# Crystals of space group Cmcm: volume per atom, minimum direct gap and density

The table lists the volume per atom, minimum direct gap and density of 9 crystals of space group Cmcm, calculated with r2SCAN in VASP. The mean atomic mass is fixed by the formula and is not an output of the calculations.

```
crystal   volume per atom (Å³)  mean atomic mass (u)  minimum direct gap (eV)  density (g/cm³)
ZrAl2O5                 11.139                  28.1                      5.5             4.20
CsCu2I3                 36.528                 106.8                      2.6             4.85
KAuSe                   30.050                 105.0                      2.5             5.80
CsCu2Cl3                26.272                  61.1                      2.3             3.86
CsCu2Br3                29.372                  83.3                      1.9             4.71
Ta3N5                   12.847                  76.6                      1.8             9.90
SrLuCuS3                21.092                  70.4                      1.7             5.54
TaVO5                   15.861                  44.6                      1.4             4.66
BiPSe4                  31.076                  92.6                      0.6             4.95
```

Of all the entries, CsCu2I3 has the largest volume per atom, at 36.528 Å³. The smallest is that of ZrAl2O5, at 11.139 Å³. On the whole, the mean atomic mass is higher where the volume per atom is larger.

CsCu2Cl3 and Ta3N5 go against this: CsCu2Cl3 has the larger volume per atom (26.272 Å³ against 12.847 Å³), yet its mean atomic mass is lower (61.1 u against 76.6 u). In the series CsCu2Cl3 26.272 Å³, CsCu2Br3 29.372 Å³, CsCu2I3 36.528 Å³, only one element changes, going down a group, and the volume per atom rises at each step. The 3 crystals that contain caesium have a mean volume per atom of 30.724 Å³. The others average 20.344 Å³.